## Results for carbon interstitials: defect formation energy and density of states near the Fermi level

The values in this table were calculated, not taken from elsewhere: defect formation energy and density of states near the Fermi level for 20 carbon interstitials, from PBEsol runs in Quantum ESPRESSO 7.5.

| crystal | crystal structure | defect | defect formation energy (eV) | DOS within 0.4 eV of the Fermi level (states/eV per atom) |
|---|---|---|---|---|
| Hf2InC | P6_3/mmc | C interstitial, cell of 33 atoms | 2.556 | 0.361 |
| RhB | NiAs type | C interstitial, cell of 33 atoms | 4.628 | 0.212 |
| ZrNbC2 | R-3m | C interstitial, cell of 29 atoms | 4.074 | 0.273 |
| ScTaH2 | Pmmm | C interstitial, cell of 33 atoms | 0.192 | 0.345 |
| ZrHfTiN3 | P3m1 | C interstitial, cell of 25 atoms | 4.119 | 0.294 |
| TaN | WC type | C interstitial, −1% biaxial strain in the (0001) plane, cell of 37 atoms | 6.328 | 0.129 |
| Re2C | P6_3/mmc | C interstitial, cell of 25 atoms | 3.128 | 0.314 |
| Hf2Ti2C3N | R-3m | C interstitial, cell of 33 atoms | 3.632 | 0.217 |
| TaNb2N3 | P-6m2 | C interstitial, cell of 25 atoms | 5.820 | 0.207 |
| Ir | fcc | C interstitial, cell of 28 atoms | 2.672 | 0.904 |
| PtSi | Pnma | C interstitial, cell of 33 atoms | 3.950 | 0.268 |
| TaNbCN | R3m | C interstitial, cell of 29 atoms | 4.368 | 0.317 |
| CaSi2 | R-3m | C interstitial, cell of 25 atoms | 2.545 | 0.207 |
| Nb3Ir | Pm-3n | C interstitial, cell of 33 atoms | 1.797 | 0.783 |
| Al2Cu | antifluorite | C interstitial, cell of 25 atoms | 2.921 | 0.295 |
| Zr | hcp | C interstitial, cell of 37 atoms | -1.735 | 1.032 |
| Si8GeC7 | Cm | C interstitial, cell of 33 atoms | 4.494 | 0.064 |
| HfTa2Nb3N6 | Amm2 | C interstitial, cell of 25 atoms | 4.712 | 0.237 |
| Zr3HfCN3 | R3m | C interstitial, cell of 33 atoms | 4.144 | 0.286 |
| Co | fcc | C interstitial, cell of 28 atoms | 0.474 | 1.050 |

The lowest defect formation energy belonged to the C interstitial in Zr (-1.735 eV) and the highest defect formation energy to the C interstitial in TaN (6.328 eV). There was a general tendency for a higher defect formation energy to go with a lower density of states near the Fermi level. This did not hold for the C interstitial in TaNbCN compared with the C interstitial in CaSi2. With a higher defect formation energy of 4.368 eV against 2.545 eV, the C interstitial in TaNbCN still had a higher density of states near the Fermi level, 0.317 states/eV per atom against 0.207 states/eV per atom. I split the table into the 7 crystals that contain nitrogen and the remainder. The mean defect formation energy was 4.732 eV for the first group and 2.438 eV for the second.

For the defect energies, the defects were neutral and atoms were exchanged with the pure elements.